# Films with (001) faces: surface energy and minimum direct gap

VASP 6.6.1 calculations with PBE supplied the surface energy and minimum direct gap of the 11 films with (001) faces tabulated below.

\begin{tabular}{lrrrr}
\hline
crystal & crystal structure & film & surface energy (J/m²) & minimum direct gap (eV) \\
\hline
LiCl(001) & rock salt & 7.7 Å & 0.128 & 5.9 \\
ZnWO4(001) & P2/c & 5.0 Å & 0.477 & 3.9 \\
LaLuO3(001) & Pnma & 11.6 Å & 1.113 & 3.2 \\
MgGeO3(001) & C2/c & 10.3 Å & 1.163 & 2.2 \\
TiO2(001) & I4\_1/amd & 14.6 Å & 1.022 & 1.8 \\
Hf2S3O(001) & P2\_1 & 13.1 Å & 0.644 & 1.7 \\
ZnSnO3(001) & C2/m & 7.6 Å & 0.769 & 1.7 \\
AlGaS3(001) & C2/m & 20.6 Å & 0.557 & 1.6 \\
NaSb(001) & P2\_1/c & 5.6 Å & 0.183 & 1.2 \\
PbS(001) & rock salt & 8.8 Å & 0.242 & 1.0 \\
LuN(001) & rock salt & 14.3 Å & 1.150 & 0.2 \\
\hline
\end{tabular}

The surface energy ranges from 0.128 J/m² for LiCl(001) to 1.163 J/m² for MgGeO3(001). The surface energy gives little guide to the minimum direct gap here.